# Crystals that contain carbon and their Young's modulus and maximum zone-centre phonon frequency without LO shift

Table entries give the Young's modulus and maximum zone-centre phonon frequency without LO shift for 13 crystals that contain carbon. These values come from MACE-MPA-0 calculations carried out in MACE.

```
crystal	Young's modulus (GPa)	max. phonon at Γ, no LO shift (cm⁻¹)
MgHgC2O6 (R-3)	73.63	1356.19
SiGe2C3 (Cm)	169.81	795.26
Mn6InAuC2 (P4/mmm)	196.15	533.13
Ti4Al2CO (P-3m1)	227.33	592.04
Mn8CN (Fm-3m)	245.21	666.83
Nb5C6 (P6_3/mcm)	294.46	616.14
Ti3Ta3Al2C4 (P-3m1)	316.07	663.79
Zr5CN4 (C2/m)	375.00	522.62
Nb4MoC2N3 (P-6m2)	378.20	594.70
Zr2NbMoC4 (C2/m)	447.95	659.34
Ti4VCN4 (Immm)	458.70	642.84
ZrHf3C3N (Pmmm)	493.36	645.37
ZrTa3WC5 (Cm)	514.05	660.63
```

There is no discernible relation between the maximum zone-centre phonon frequency without LO shift and the Young's modulus in these data. The calculations leave open whether all of these crystals can be made. Some exist only on paper.